Calculated maximum gap near the Fermi level and maximum atomic spin moment of point defects in crystals that contain oxygen

Calculations with vdW-DF-cx, carried out in SIESTA, provide the maximum gap near the Fermi level and maximum atomic spin moment of the 9 point defects in crystals that contain oxygen listed in the table below. Prior to these calculations, the crystal structures were relaxed with PBE.

```
crystal   crystal structure                                      defect  max. gap near the Fermi level (eV)  max. spin moment of an atom (μB)
HfSi3O8                  P2  Si vacancy (site 3 of 3), cell of 23 atoms                               4.332                               0.5
Li4TiO4                Cmcm                Ti vacancy, cell of 35 atoms                               3.643                               0.9
HfGeO4                 Cmmm                Ge vacancy, cell of 23 atoms                               2.395                               1.0
NaLuO2             I4_1/amd                  Pb-doped, cell of 32 atoms                               2.238                               0.4
AlInO3                  R32                   W-doped, cell of 40 atoms                               2.217                               2.0
TiO2                   Pbcn                Ti vacancy, cell of 23 atoms                               2.114                               0.6
Al3GaO6                  R3                  Pb-doped, cell of 40 atoms                               1.938                               0.2
KAlMo2O8              P-3m1           Mo interstitial, cell of 37 atoms                               1.800                               1.8
Hf2VAlO8                I-4  Hf vacancy (site 1 of 2), cell of 23 atoms                               1.536                               0.7
```

There is no evident relation in this table between the maximum gap near the Fermi level of a crystal and its maximum atomic spin moment. With values of 2.238 eV and 2.217 eV, Pb-doped NaLuO2 and W-doped AlInO3 are nearly alike in maximum gap near the Fermi level, whereas their maximum atomic spin moment of 0.4 μB and 2.0 μB sets them clearly apart.